This report covers 10 crystals of space group Cm. Their minimum direct gap and effective hole mass were obtained from PBE calculations carried out with CP2K. The crystal structures were relaxed beforehand with PBEsol, a different method from the one used for these values. The mean atomic mass is included for reference and is simply worked out from the formula of each crystal.

| crystal | mean atomic mass (u) | minimum direct gap (eV) | hole mass (mₑ) |
|---|---|---|---|
| Al2InSb3 | 89.0 | 0.69 | 0.1 |
| AlIn5As2P4 | 72.9 | 0.66 | 0.1 |
| AlGaInAs3 | 72.7 | 0.55 | 0.1 |
| Al2In3SbP4 | 64.4 | 0.42 | 0.3 |
| HfTiN2O | 54.1 | 1.76 | 0.8 |
| YScGaN3 | 40.9 | 0.92 | 0.4 |
| Sc3GaInN5 | 38.9 | 1.45 | 0.5 |
| ZrTiN2O | 36.6 | 1.51 | 0.9 |
| Ca5CdO6 | 34.1 | 2.53 | 2.1 |
| ScAl3Ga2N6 | 29.1 | 3.17 | 1.6 |

Averaged over the 5 crystals that contain indium, the effective hole mass is 0.2 mₑ. For the remaining crystals the average is 1.2 mₑ. Most crystals with a larger effective hole mass show a lower mean atomic mass, but this holds as a tendency rather than a rule. An example that breaks the trend is HfTiN2O, which has a larger effective hole mass than YScGaN3 (0.8 mₑ and 0.4 mₑ) but a mean atomic mass that is higher (54.1 u and 40.9 u).